## Crystals of space group P-3m1: elastic constant C33, elastic constant C12, maximum zone-centre phonon frequency without LO shift and elastic constant C11

Here are 18 crystals of space group P-3m1, with their elastic constant C33, elastic constant C12, maximum zone-centre phonon frequency without LO shift and elastic constant C11 as calculated with PET-OMat-S+D3(BJ) using UPET.

| crystal | C33 (GPa) | C12 (GPa) | max. phonon at Γ, no LO shift (cm⁻¹) | C11 (GPa) |
|---|---|---|---|---|
| Y2SeS2 | 24 | 28 | 305 | 46.9 |
| Lu2SeS2 | 93 | 29 | 296 | 55.9 |
| BaPb2P2 | 49 | 52 | 226 | 56.4 |
| Bi3TeSe2 | 45 | 27 | 159 | 60.7 |
| Hf2P2S | 167 | 47 | 333 | 62.0 |
| Bi3Te2Se | 49 | 30 | 155 | 70.9 |
| In2SeS | 40 | 28 | 276 | 71.4 |
| GaInSe2 | 41 | 24 | 260 | 71.8 |
| Ga2TeSe | 38 | 21 | 286 | 78.7 |
| In2Se2S | 48 | 36 | 221 | 95.4 |
| ZrSn3Se8 | 31 | 38 | 244 | 99.1 |
| TiSn2S6 | 31 | 40 | 371 | 133.5 |
| Hf5Se2S8 | 49 | 29 | 333 | 133.9 |
| ZrPt3S8 | 34 | 49 | 347 | 139.1 |
| PtSn2S6 | 29 | 44 | 360 | 152.3 |
| Pt2SnS6 | 34 | 51 | 354 | 176.4 |
| Pt3SnS8 | 47 | 54 | 340 | 186.5 |
| YIn5N6 | 294 | 97 | 564 | 298.2 |

- YIn5N6 tops the list for maximum zone-centre phonon frequency without LO shift with 564 cm⁻¹, while Bi3Te2Se comes last with 155 cm⁻¹.
- As a rule, maximum zone-centre phonon frequency without LO shift and elastic constant C11 rise together in this table.
- The tendency has exceptions, among them Y2SeS2 and In2Se2S. Although the maximum zone-centre phonon frequency without LO shift of Y2SeS2 is higher, at 305 cm⁻¹ against 221 cm⁻¹, its elastic constant C11 is lower: 46.9 GPa against 95.4 GPa.
- Also at odds with the tendency are Hf2P2S and ZrSn3Se8. Of the two, Hf2P2S has the higher maximum zone-centre phonon frequency without LO shift, at 333 cm⁻¹ against 244 cm⁻¹ for ZrSn3Se8, and yet its elastic constant C11 of 62.0 GPa is lower than the 99.1 GPa of ZrSn3Se8.
- Among the 3 crystals that contain tellurium, the mean maximum zone-centre phonon frequency without LO shift is 200 cm⁻¹. For all the others it is 322 cm⁻¹.